Computed Poisson's ratio, bulk modulus, mean nearest-neighbour distance and Young's modulus for crystals of three elements

The table below lists the Poisson's ratio, bulk modulus, mean nearest-neighbour distance and Young's modulus of 6 crystals of three elements, all calculated with r2SCAN in VASP.

| crystal | structure | Poisson's ratio | bulk modulus (GPa) | mean nearest-neighbour distance (Å) | Young's modulus (GPa) |
|---|---|---|---|---|---|
| Cs2BrCl | Heusler | 0.267 | 17 | 3.6702 | 23.75 |
| RbMgBi | P4/nmm | 0.240 | 20 | 3.2585 | 31.52 |
| Mg4AsBr5 | P-62m | 0.352 | 31 | 2.6004 | 27.24 |
| Si6SnPb | R3m | 0.236 | 74 | 2.4498 | 116.55 |
| CaMoO3 | cubic perovskite | 0.345 | 207 | 2.1297 | 191.81 |
| Ti3GaN4 | Pm-3m | 0.268 | 265 | 2.1275 | 369.44 |

The bulk modulus and the mean nearest-neighbour distance put the crystals in opposite orders without a single exception. Looking at the mean nearest-neighbour distance, the largest value belongs to Cs2BrCl (3.6702 Å) and the smallest to Ti3GaN4 (2.1275 Å).